The 9 strontium vacancies considered here were each calculated with MACE-MPA-0, using MACE, and their outward shift of the neighbours, defect formation energy and maximum shift of a host atom are collected in the table.

```
crystal	crystal structure	defect	mean outward shift of neighbours (Å)	defect formation energy (eV)	max. shift of a host atom (Å)
SrAl4	I4/mmm	Sr vacancy, cell of 24 atoms	-0.010	2.825	0.06
SrAg2Si2	I4/mmm	Sr vacancy, cell of 24 atoms	-0.030	3.340	0.07
SrTiO3	cubic perovskite	Sr vacancy, cell of 34 atoms	0.086	7.856	0.10
Sr2TiTaO6	P4/mmm	Sr vacancy, cell of 29 atoms	0.060	2.088	0.14
Sr2CuO3	Immm	Sr vacancy, cell of 29 atoms	0.188	5.567	0.21
SrIrO3	Cmcm	Sr vacancy, cell of 29 atoms	0.063	4.866	0.26
Sr2TiNbO6	I4/m	Sr vacancy, cell of 29 atoms	0.053	2.783	0.27
Sr2ZrSnO6	I4/m	Sr vacancy, cell of 29 atoms	0.142	7.997	0.28
SrMg2N2	P4mm	Sr vacancy, cell of 29 atoms	-0.069	1.612	1.77
```

Crystals with a higher defect formation energy tend to have a larger outward shift of the neighbours as well, although the trend is not without exceptions. One departure from the trend concerns the Sr vacancy in SrAg2Si2 and the Sr vacancy in Sr2TiTaO6. With 3.340 eV against 2.088 eV, the Sr vacancy in SrAg2Si2 has the higher defect formation energy, but its outward shift of the neighbours (-0.030 Å) is smaller than that of the Sr vacancy in Sr2TiTaO6 (0.060 Å). Crystals that contain oxygen, 6 in number, show a mean outward shift of the neighbours of 0.099 Å, while the others show -0.036 Å. Among the crystals in the table, the Sr vacancy in Sr2CuO3 has the largest outward shift of the neighbours, at 0.188 Å, and the Sr vacancy in SrMg2N2 has the smallest outward shift of the neighbours, at -0.069 Å.